Calculated mean nearest-neighbour distance and minimum direct gap for crystals of four elements

Here are 9 crystals of four elements, each with its mean nearest-neighbour distance and minimum direct gap as calculated by PBE. The calculations were run in VASP.

```
crystal     structure  mean nearest-neighbour distance (Å)  minimum direct gap (eV)
SrPb2TeO6       Fm-3m                                2.202                      2.1
Cd3TeSeS           Cm                                2.642                      0.4
MgZn3SeS3          Pm                                2.383                      1.9
HfTiGe2O8        Cmmm                                1.949                      1.4
Ba3ZnP2S       P4/mmm                                2.751                      0.8
ZnSnPb6Te8       P2/m                                3.168                      0.6
ZnGaS2Cl         P2/m                                2.408                      1.0
Mg2VInO6           Cc                                1.910                      2.2
MgZn2GeO4          Cm                                1.957                      1.9
```

The mean nearest-neighbour distance and the minimum direct gap are broadly linked in an inverse way, in that crystals with a larger mean nearest-neighbour distance mostly show a smaller minimum direct gap. Compare SrPb2TeO6 and HfTiGe2O8: the mean nearest-neighbour distance is larger for SrPb2TeO6 (2.202 Å, against 1.949 Å), while the minimum direct gap is larger (2.1 eV, against 1.4 eV). Although MgZn3SeS3 and ZnGaS2Cl share almost the same mean nearest-neighbour distance, 2.383 Å and 2.408 Å, the minimum direct gap of MgZn3SeS3 is 1.9 eV and that of ZnGaS2Cl is 1.0 eV. Of all the crystals in the table, ZnSnPb6Te8 has the largest mean nearest-neighbour distance, at 3.168 Å, and Mg2VInO6 has the smallest, at 1.910 Å.